## Surface energy, density of states near the Fermi level and work function of films with (111) faces

For 17 films with (111) faces, the surface energy, density of states near the Fermi level and work function were calculated with PBE using VASP, and the results are given below.

| crystal | crystal structure | film | surface energy (J/m²) | DOS within 0.2 eV of the Fermi level (states/eV per atom) | work function (eV) |
|---|---|---|---|---|---|
| Sr2CoH6(111) | Fm-3m | 4.3 Å | 0.50 | 0.4 | 1.34 |
| LuH2(111) | fluorite | 8.7 Å | 0.85 | 0.1 | 3.03 |
| NiSi2(111) | fluorite | 15.7 Å | 1.02 | 0.3 | 4.60 |
| Al2Pd(111) | antifluorite | 17.2 Å | 1.08 | 0.4 | 4.07 |
| Pd(111) | fcc | 20.5 Å | 1.27 | 2.3 | 5.25 |
| Fe3Ge(111) | Cu3Au type | 8.4 Å | 1.52 | 0.7 | 4.61 |
| Pt(111) | fcc | 6.9 Å | 1.53 | 2.3 | 5.84 |
| Ni(111) | fcc | 4.1 Å | 1.89 | 1.9 | 5.03 |
| Ni3Si(111) | Cu3Au type | 10.1 Å | 1.89 | 1.0 | 4.96 |
| NbRu3(111) | Cu3Au type | 9.0 Å | 2.21 | 1.1 | 4.65 |
| Ir(111) | fcc | 4.5 Å | 2.29 | 1.5 | 5.44 |
| Ru(111) | fcc | 11.0 Å | 2.34 | 1.3 | 4.92 |
| Co(111) | Fd-3m | 9.4 Å | 2.39 | 1.2 | 4.97 |
| HfIr3(111) | Cu3Au type | 9.2 Å | 2.45 | 1.1 | 4.80 |
| NbIr3(111) | Cu3Au type | 9.1 Å | 2.55 | 0.8 | 5.20 |
| Fe(111) | bcc | 9.8 Å | 2.74 | 1.1 | 3.93 |
| W(111) | bcc | 10.1 Å | 3.55 | 0.6 | 4.22 |

At 5.84 eV, the work function of Pt(111) is the largest in the table. The smallest is that of Sr2CoH6(111), at 1.34 eV. A higher density of states near the Fermi level is, as a rule, accompanied by a larger work function.

Ru(111) and NbIr3(111) go against this tendency. The density of states near the Fermi level of Ru(111) is higher (1.3 states/eV per atom against 0.8 states/eV per atom), yet its work function is smaller: 4.92 eV against 5.20 eV. Fe(111) compared with Fe3Ge(111) gives a second exception. Its density of states near the Fermi level is higher (1.1 states/eV per atom against 0.7 states/eV per atom), and its work function is nevertheless smaller (3.93 eV against 4.61 eV).